Computed band gaps in crystals of three elements

For 17 crystals of three elements, we collect here the band gaps as obtained from HSE06 calculations carried out in VASP. Structural relaxation had been carried out beforehand with r2SCAN, and these structures were used without change. The mean atomic mass simply reflects the formula of each crystal and is not a calculated result.

| crystal | structure | band gap (eV) | mean atomic mass (u) |
|---|---|---|---|
| LaTlSe2 | R-3m | 2.22 | 125.3 |
| Cd2TeSe | I-42d | 1.43 | 107.8 |
| NaCuI2 | R-3m | 2.99 | 85.1 |
| CsCd4P3 | P4/mmm | 1.20 | 84.4 |
| TaMoC2 | P4/mmm | 0.00 | 75.2 |
| SiPbO3 | Amm2 | 2.29 | 56.7 |
| GaAl3As4 | Pmm2 | 0.00 | 56.3 |
| AgSbO3 | R-3 | 1.75 | 55.5 |
| Ta2MoO8 | Cmm2 | 2.47 | 53.3 |
| GaInN2 | P3m1 | 1.41 | 53.1 |
| ScInN2 | Pmn2_1 | 2.51 | 46.9 |
| Al2InP3 | P3m1 | 1.96 | 43.6 |
| BaMg2N2 | P-3m1 | 1.95 | 42.8 |
| Mg4SiGe | P4/mmm | 0.40 | 33.0 |
| Sc3AlN4 | P2/c | 1.40 | 27.2 |
| YAl5N6 | P-3m1 | 1.23 | 25.7 |
| Si6GeC5 | P31m | 2.31 | 25.1 |

The crystals GaAl3As4 and AgSbO3 have nearly the same mean atomic mass, 56.3 u and 55.5 u, yet their band gaps differ clearly, at 0.00 eV and 1.75 eV. Knowing the mean atomic mass of a crystal in this set says little about its band gap.